**Data set of density of states near the Fermi level, mean nearest-neighbour distance and density for crystals of three elements**

Here you will find calculated values of the density of states near the Fermi level, mean nearest-neighbour distance and density for 10 crystals of three elements. The calculations were done with SCAN in VASP 6.6.1.

| crystal | structure | DOS within 0.2 eV of the Fermi level (states/eV per atom) | mean nearest-neighbour distance (Å) | density (g/cm³) |
|---|---|---|---|---|
| Ta2SiC | Pmm2 | 0.502 | 2.344 | 11.74 |
| TiMoSi2 | Pmm2 | 0.418 | 2.601 | 5.76 |
| LiAl2Rh | Heusler | 0.346 | 2.583 | 5.12 |
| Al2TeS | P4/mmm | 0.327 | 2.761 | 4.16 |
| Cd4CuAs3 | P-6m2 | 0.303 | 2.725 | 6.99 |
| ZrHfN2 | P4/mmm | 0.294 | 2.268 | 10.58 |
| SrSi2Pb2 | P-3m1 | 0.213 | 2.916 | 6.39 |
| InBiS2 | P-6m2 | 0.188 | 2.737 | 5.61 |
| ZnAgH2 | P4/mmm | 0.156 | 1.901 | 6.42 |
| In2AsN | P-4m2 | 0.093 | 2.328 | 6.24 |

There is no clear connection between the density of states near the Fermi level and the mean nearest-neighbour distance among these crystals. Ta2SiC has the highest density of states near the Fermi level in this set, 0.502 states/eV per atom, while In2AsN has the lowest, 0.093 states/eV per atom. The 3 crystals that contain silicon have a mean density of states near the Fermi level of 0.378 states/eV per atom, and the others one of 0.244 states/eV per atom.